# Crystals with the Heusler structure compared by shear modulus and mean nearest-neighbour distance

We calculate the shear modulus and mean nearest-neighbour distance of 16 crystals with the Heusler structure with PET-MAD-S 1.6, using UPET 0.3.1, and collect the results in the table below.

| crystal | shear modulus (GPa) | mean nearest-neighbour distance (Å) |
|---|---|---|
| AlRu2W | 83.10 | 2.6431 |
| TiNbMo2 | 39.22 | 2.7778 |
| AlRu2Mo | 86.28 | 2.6402 |
| Sc2ZnPd | 38.98 | 2.8631 |
| InCuAu2 | 6.86 | 2.8023 |
| TiTaMo2 | 47.33 | 2.7747 |
| IrWGe2 | 57.79 | 2.6625 |
| AgRu2W | 91.89 | 2.6722 |
| Ca2AuP | 30.62 | 3.0820 |
| ScAuHg2 | 21.47 | 2.9576 |
| TaNbMo2 | 73.48 | 2.7949 |
| LiAlAg2 | 37.10 | 2.7244 |
| LiIn2Pd | 30.12 | 2.8399 |
| Al2RhRu | 109.93 | 2.5832 |
| Cu2AgSn | 24.82 | 2.7300 |
| TiTaRu2 | 84.55 | 2.7061 |

The mean nearest-neighbour distance ranges from 2.5832 Å for Al2RhRu to 3.0820 Å for Ca2AuP. Crystals with a larger mean nearest-neighbour distance tend to have a lower shear modulus, although the trend is not strict.

The tendency does not hold for Sc2ZnPd and Cu2AgSn. With a mean nearest-neighbour distance of 2.8631 Å, Sc2ZnPd exceeds Cu2AgSn (2.7300 Å) in this respect, but its shear modulus of 38.98 GPa is higher than that of Cu2AgSn, which is 24.82 GPa. Although the mean nearest-neighbour distance of InCuAu2 (2.8023 Å) is close to that of TaNbMo2 (2.7949 Å), the two differ clearly in shear modulus, with 6.86 GPa and 73.48 GPa.